**A comparison of ionisation energy and band gap across single layers**

Using PW91 in SIESTA, I worked out the ionisation energy and band gap for 9 single layers, and these calculated values make up the table below.

\begin{tabular}{lrr}
\hline
crystal & ionisation energy (eV) & band gap (eV) \\
\hline
AlF3 & 10.77 & 8.453 \\
ScCl3 & 8.03 & 3.837 \\
CrCl3 & 6.83 & 1.765 \\
YI3 & 6.39 & 2.993 \\
PtS2 & 6.37 & 1.784 \\
PtSnSe4 & 5.95 & 1.414 \\
Bi2Sb2Te3S3 & 5.59 & 0.725 \\
HfPtSe4 & 5.55 & 0.860 \\
SnO & 5.08 & 2.049 \\
\hline
\end{tabular}

- There is a general tendency for the ionisation energy to be higher where the band gap is larger.
- SnO and PtSnSe4 are a case where the tendency fails, since SnO has the larger band gap (2.049 eV compared with 1.414 eV) but an ionisation energy that is lower (5.08 eV compared with 5.95 eV).
- Looking at the ionisation energy, the two ends of the range are AlF3 at 10.77 eV and SnO at 5.08 eV.